Longitudinal speed of sound and elastic constant C11 of crystals of three elements

For 9 crystals of three elements, the longitudinal speed of sound and elastic constant C11 were computed at the SG4 level with VASP. The results are collected in the table.

\begin{tabular}{lrr}
\hline
crystal & longitudinal speed of sound (km/s) & C11 (GPa) \\
\hline
Ga2TeSe2 (I4\_1md) & 2.95 & 51.61 \\
Ga2TeS2 (I4\_1md) & 3.46 & 56.99 \\
AlAgTe2 (P-4m2) & 3.60 & 75.97 \\
Ga3InSb4 (P-43m) & 3.82 & 72.92 \\
ScCuSe2 (I-42d) & 3.93 & 72.54 \\
Sc2GaAg (P4/mmm) & 4.93 & 162.40 \\
HfCdN2 (I4\_1/amd) & 5.47 & 364.41 \\
Ga2In5N7 (R3m) & 5.72 & 233.06 \\
MgGeN2 (I-42d) & 7.68 & 248.65 \\
\hline
\end{tabular}

Of all entries, the longitudinal speed of sound is highest for MgGeN2 (7.68 km/s) and lowest for Ga2TeSe2 (2.95 km/s). Where the longitudinal speed of sound is higher, the elastic constant C11 is, as a rule, higher too.

An exception is formed by ScCuSe2 and AlAgTe2: the longitudinal speed of sound of ScCuSe2 (3.93 km/s) is higher than that of AlAgTe2 (3.60 km/s), yet its elastic constant C11 (72.54 GPa) is lower than that of AlAgTe2 (75.97 GPa). For the 3 crystals that contain nitrogen, the longitudinal speed of sound averages 6.29 km/s, whereas the remaining crystals average 3.78 km/s.